## Crystals that contain carbon compared by volume per atom and density

For 16 crystals that contain carbon, the volume per atom and density given here were computed with PBEsol, using VASP 6.6.1. No calculation lies behind the mean atomic mass, which is determined by the composition given in the formula.

| crystal | volume per atom (Å³) | mean atomic mass (u) | density (g/cm³) |
|---|---|---|---|
| CO2 (P6/mmm) | 8.08 | 15 | 3.02 |
| Ti2GeC (P6_3/mmc) | 13.01 | 45 | 5.76 |
| Rh3GaC (Pm-3m) | 12.76 | 78 | 10.16 |
| CaC2 (I4/mmm) | 15.47 | 21 | 2.29 |
| YNiC2 (Amm2) | 11.80 | 43 | 6.04 |
| H18C8N4O5 (C2) | 8.12 | 7 | 1.46 |
| Ti2C (Fd-3m) | 13.01 | 36 | 4.58 |
| TiC (Cm) | 10.13 | 30 | 4.91 |
| H7C2SN (Cc) | 9.46 | 7 | 1.23 |
| SrC2 (I4/mmm) | 18.50 | 37 | 3.34 |
| V2AlC (P6_3/mmc) | 11.67 | 35 | 5.01 |
| ZrC (NiAs type) | 12.74 | 52 | 6.73 |
| WC (Cmmm) | 11.34 | 98 | 14.34 |
| Hf2C (R-3m) | 15.90 | 123 | 12.85 |
| MgAs2C (P-4m2) | 18.39 | 47 | 4.20 |
| Ti2HC (R-3m) | 9.71 | 27 | 4.65 |

The mean atomic mass and the density move largely in step, and a higher density is found mostly among the crystals whose mean atomic mass is higher. Compare MgAs2C with V2AlC. The former has the higher mean atomic mass, 47 u against 35 u, but its density is lower, 4.20 g/cm³ against 5.01 g/cm³. MgAs2C is less dense than V2AlC despite its heavier atoms, and the reason is the room each atom takes up: 18.39 Å³ against 11.67 Å³. The same pattern is broken again by SrC2 and TiC. Here SrC2 shows the higher mean atomic mass (37 u, while TiC has 30 u), and still the density of SrC2, 3.34 g/cm³, is lower than the 4.91 g/cm³ of TiC. Since density is mean atomic mass over volume per atom, the larger volume per atom of SrC2, 18.50 Å³ compared with 10.13 Å³ in TiC, outweighs its heavier atoms and makes it the less dense crystal. The highest density in the set belongs to WC (14.34 g/cm³), and the lowest belongs to H7C2SN (1.23 g/cm³).